The table below gives the density of states near the Fermi level, substitution energy and distance to the site's neighbours of 7 point defects in crystals that contain tellurium, calculated with PBEsol in the unnamed code.

```
crystal	crystal structure	defect	DOS within 0.4 eV of the Fermi level (states/eV per atom)	substitution energy (eV)	mean distance to neighbours (Å)
Ta5Te2	–	Nb-doped, sheet, cell of 28 atoms	0.7	-0.02	3.0554
TiPtTe2Se2	–	Bi-doped, sheet, cell of 24 atoms	0.4	0.87	2.9378
PdTe	NiAs type	Br-doped, cell of 32 atoms	0.5	0.32	2.8583
Hf5Te4	I4/m	Br-doped, cell of 27 atoms	0.5	0.62	2.8538
ZrTe	WC type	Ta-doped, cell of 36 atoms	0.3	2.27	2.8479
PtTeSe	Cm	Bi-doped, cell of 27 atoms	0.4	0.14	2.7515
Re3MoTe4S4	R3m	Sb-doped, cell of 48 atoms	0.3	3.03	2.6332
```

There is a general tendency for the density of states near the Fermi level to be higher where the distance to the site's neighbours is larger. This does not hold for Bi-doped TiPtTe2Se2 and Br-doped Hf5Te4. The distance to the site's neighbours of Bi-doped TiPtTe2Se2 is larger, at 2.9378 Å against 2.8538 Å, but its density of states near the Fermi level is lower, at 0.4 states/eV per atom against 0.5 states/eV per atom. The defect energies are for neutral defects, with atoms exchanged with the pure elements.